# Work function and density of states near the Fermi level: results for films with (11-20) faces

The table below lists work function and density of states near the Fermi level for 9 films with (11-20) faces, calculated with PBEsol in VASP.

```
crystal          crystal structure                    film  work function (eV)  DOS within 0.2 eV of the Fermi level (states/eV per atom)
Hf4Al2CN(11-20)              P-3m1                   6.4 Å                 3.3                                                        0.6
ZrVWC2(11-20)                  R3m                   9.3 Å                 3.6                                                        0.7
NbWC(11-20)                   P3m1                   7.7 Å                 3.9                                                        0.8
Ta3Nb2N5(11-20)                  –  7 Å, Nb at the surface                 4.1                                                        0.5
TaC(11-20)                 WC type                   4.5 Å                 4.1                                                        0.6
TaP(11-20)                 WC type                   9.9 Å                 4.2                                                        0.5
TaCo2Cu(11-20)                P3m1                   8.0 Å                 4.5                                                        1.2
CoCu(11-20)                WC type                   9.9 Å                 4.5                                                        1.1
Ta2MoB6(11-20)                   –  9 Å, Mo at the surface                 5.3                                                        0.5
```

Across these crystals, work function and density of states near the Fermi level vary without a clear connection. Work function is largest for Ta2MoB6(11-20) (5.3 eV) and smallest for Hf4Al2CN(11-20) (3.3 eV). The 4 crystals that contain carbon have a mean work function of 3.7 eV. The others average 4.5 eV.